**Calculated volume per atom and Debye temperature of crystals that contain boron**

The following table gives calculated values of volume per atom and Debye temperature for 7 crystals that contain boron. All values were obtained with MACE-MPA-0 in MACE 0.3.16.

```
crystal             volume per atom (Å³)  elastic Debye temperature (K)
BPS3O (P1)                        17.549                            436
Ta8B3C (P422)                     13.590                            396
Ba3GeSnB6O16 (P1)                 12.767                            367
BAsO4 (I-4)                       12.334                            495
B6P5N (P31m)                      11.157                            852
CoNiB2 (P2_1/m)                    7.901                            666
Be3B2O6 (P4_2/mnm)                 7.025                           1021
```

Crystals with a higher Debye temperature tend, on the whole, to have a smaller volume per atom. One departure concerns BPS3O and Ba3GeSnB6O16. With a Debye temperature of 436 K, BPS3O exceeds Ba3GeSnB6O16 (367 K), while its volume per atom, at 17.549 Å³, is larger than that of Ba3GeSnB6O16, at 12.767 Å³. Be3B2O6 stands at the upper end of the range, with a Debye temperature of 1021 K, and Ba3GeSnB6O16 at the lower end, with 367 K.